**Maximum atomic spin moment, volume per atom and density of states near the Fermi level for a set of crystals of space group P-3m1**

The table lists maximum atomic spin moment, volume per atom and density of states near the Fermi level for 12 crystals of space group P-3m1. All values were calculated with r2SCAN in VASP 6.6.1.

<table>
<tr><th>crystal</th><th>max. spin moment of an atom (μB)</th><th>volume per atom (Å³)</th><th>DOS within 0.2 eV of the Fermi level (states/eV per atom)</th></tr>
<tr><td>Ni2Pd</td><td>0.8</td><td>12.27</td><td>1.24</td></tr>
<tr><td>FeNi2Pt</td><td>3.0</td><td>12.41</td><td>1.09</td></tr>
<tr><td>Fe3Co2Pd</td><td>3.1</td><td>12.32</td><td>0.98</td></tr>
<tr><td>FeCoNi2</td><td>2.9</td><td>10.89</td><td>0.91</td></tr>
<tr><td>MnFe3Co2</td><td>3.2</td><td>11.73</td><td>0.67</td></tr>
<tr><td>Co2NiCu3</td><td>1.9</td><td>11.29</td><td>0.63</td></tr>
<tr><td>Cr3NiPb4</td><td>3.8</td><td>22.39</td><td>0.62</td></tr>
<tr><td>Cr3NiBi4</td><td>3.7</td><td>22.63</td><td>0.43</td></tr>
<tr><td>Ti2CrN3</td><td>2.7</td><td>9.35</td><td>0.38</td></tr>
<tr><td>Cr3NiAs4</td><td>3.4</td><td>16.42</td><td>0.36</td></tr>
<tr><td>Cr3NiSb4</td><td>3.5</td><td>20.32</td><td>0.33</td></tr>
<tr><td>MnCdTe2</td><td>4.4</td><td>26.77</td><td>0.07</td></tr>
</table>

- For the maximum atomic spin moment, Ni2Pd marks the low end of the table and MnCdTe2 the high end.
- On the whole, the maximum atomic spin moment follows the volume per atom upward.
- The tendency does not hold for Ni2Pd and FeCoNi2. Ni2Pd has a larger volume per atom (12.27 Å³ vs. 10.89 Å³). Its maximum atomic spin moment is nonetheless smaller (0.8 μB vs. 2.9 μB).
- Each step down the group in Cr3NiAs4 3.4 μB, Cr3NiSb4 3.5 μB, Cr3NiBi4 3.7 μB brings a rise in the maximum atomic spin moment.